The table below covers 7 crystals of space group P-4m2. The degree of spin polarisation near the Fermi level and maximum atomic spin moment in it were calculated with PW91, using FLEUR MaX-R8.1. Before these calculations, the crystal structures had already been relaxed with PBEsol. The mean atomic mass is set by the formula alone, and the calculations don't enter into it.

\begin{tabular}{lrrr}
\hline
crystal & mean atomic mass (u) & degree of spin polarisation (\%) & max. spin moment of an atom (μB) \\
\hline
Co3Ni3Cu2 & 60.0 & 74 & 1.695 \\
FeCo3Ni3Pd & 64.4 & 69 & 2.610 \\
MnAl2FeSn2 & 67.0 & 58 & 2.088 \\
Fe2Co3Ni3 & 58.1 & 49 & 2.725 \\
Mn2TeSe & 79.1 & 37 & 4.206 \\
Zr2FeBiTe2 & 117.1 & 12 & 2.459 \\
Co3Ni3Ru2 & 69.4 & 7 & 1.252 \\
\hline
\end{tabular}

Among these crystals, Co3Ni3Cu2 has the highest degree of spin polarisation near the Fermi level, 74 %, while Co3Ni3Ru2 has the lowest, 7 %. There's a tendency here in the other direction. Where the degree of spin polarisation near the Fermi level is higher, the mean atomic mass is usually lower. Against the trend, FeCo3Ni3Pd has a higher degree of spin polarisation near the Fermi level than Fe2Co3Ni3, 69 % against 49 %, and a mean atomic mass that is higher, 64.4 u against 58.1 u.